**Table of transverse speed of sound and longitudinal speed of sound for crystals that contain indium**

We calculate the transverse speed of sound and longitudinal speed of sound of 7 crystals that contain indium. We use optB86b-vdW and run the calculations in VASP. The table below shows the results. We list the mean atomic mass for comparison. It comes from the formula, not from the calculations.

| crystal | transverse speed of sound (km/s) | mean atomic mass (u) | longitudinal speed of sound (km/s) |
|---|---|---|---|
| Sc2InN3 (P-3m1) | 4.602 | 41 | 7.9 |
| InN (rock salt) | 3.450 | 64 | 6.0 |
| InN (zinc blende) | 2.716 | 64 | 5.4 |
| In4PN3 (P-43m) | 2.561 | 67 | 5.1 |
| InAs (zinc blende) | 2.123 | 95 | 3.9 |
| ScIn3 (Cu3Au type) | 1.843 | 97 | 3.6 |
| InSb (zinc blende) | 1.841 | 118 | 3.4 |

Sc2InN3 has the highest longitudinal speed of sound in the table, at 7.9 km/s. InSb has the lowest, at 3.4 km/s. The order by transverse speed of sound and the order by longitudinal speed of sound match without exception. The 4 crystals that contain nitrogen have a mean longitudinal speed of sound of 6.1 km/s. The others have a mean of 3.6 km/s.